The band gap, volume per atom, minimum optical phonon frequency and maximum zone-centre phonon frequency without LO shift of crystals that contain carbon

This table covers 8 crystals that contain carbon. Its columns show the band gap, volume per atom, minimum optical phonon frequency and maximum zone-centre phonon frequency without LO shift. Each value is the result of a calculation with HSE06, done in the unnamed plane-wave code.

```
crystal     structure  band gap (eV)  volume per atom (Å³)  min. optical phonon at Γ (cm⁻¹)  max. phonon at Γ, no LO shift (cm⁻¹)
Sn2C     antifluorite           0.00                  20.8                          -119.50                                122.20
Ca2C     antifluorite           0.83                  20.5                           232.88                                269.79
Mg2C     antifluorite           1.40                  13.2                           381.37                                417.72
TiSiC2          P-4m2           1.64                  11.7                           277.30                                792.87
Al4C3            R-3m           2.16                  11.4                           177.84                                890.36
SiC            P6_3mc           3.14                  10.3                           198.73                                942.66
Cu2C     antifluorite           0.00                  10.1                           206.33                                344.99
Ti4C3N          Pm-3m           0.00                   9.8                           305.06                                632.11
```

In most cases, the crystal with the larger band gap also has the higher maximum zone-centre phonon frequency without LO shift. Ca2C and Ti4C3N go against the trend. The band gap is 0.83 eV for Ca2C and 0.00 eV for Ti4C3N. But the maximum zone-centre phonon frequency without LO shift is 269.79 cm⁻¹ for Ca2C and 632.11 cm⁻¹ for Ti4C3N, so it is lower for Ca2C. In the table, a negative phonon frequency stands for an imaginary one. An imaginary frequency means the structure is not stable in this form.